**Calculated band gap and mean nearest-neighbour distance for films with (100) faces**

This table holds the band gap and mean nearest-neighbour distance of 11 films with (100) faces. The numbers come from r2SCAN calculations run in the unnamed code.

```
crystal,crystal structure,film,band gap (eV),mean nearest-neighbour distance (Å)
ZrTiSi2Ge2(100),C2,4.4 Å,0.0,2.502
LaNiSi(100),I4_1md,6.3 Å,0.0,2.525
TaW(100),Cmmm,8.0 Å,0.0,2.673
ThAgPO(100),P4/nmm,5.9 Å,0.0,2.411
BeAg2SnSe4(100),I-4,5.9 Å,0.2,2.372
AlGa4As3P2(100),I-4m2,5.9 Å,0.6,2.386
Si2Ge3C(100),Imm2,3.6 Å,1.0,1.994
SnO2(100),rutile,9.7 Å,2.2,2.028
TiWO5(100),Pmn2_1,3.8 Å,3.1,1.771
Sr2HfSnO6(100),I4/m,11.5 Å,3.3,2.118
SiGeN2O(100),P2_1,9.5 Å,3.5,1.674
```

Compare the mean nearest-neighbour distance and band gap columns. Mostly, where the mean nearest-neighbour distance is larger, the band gap is smaller. The trend is not strict. For Sr2HfSnO6(100) the mean nearest-neighbour distance is 2.118 Å, for Si2Ge3C(100) it is 1.994 Å. So Sr2HfSnO6(100) has the larger mean nearest-neighbour distance. But the band gap of Sr2HfSnO6(100) (3.3 eV) is larger than that of Si2Ge3C(100) (1.0 eV). Split the table into two groups. The 5 crystals that contain oxygen have a mean band gap of 2.4 eV. The rest have a mean of 0.3 eV.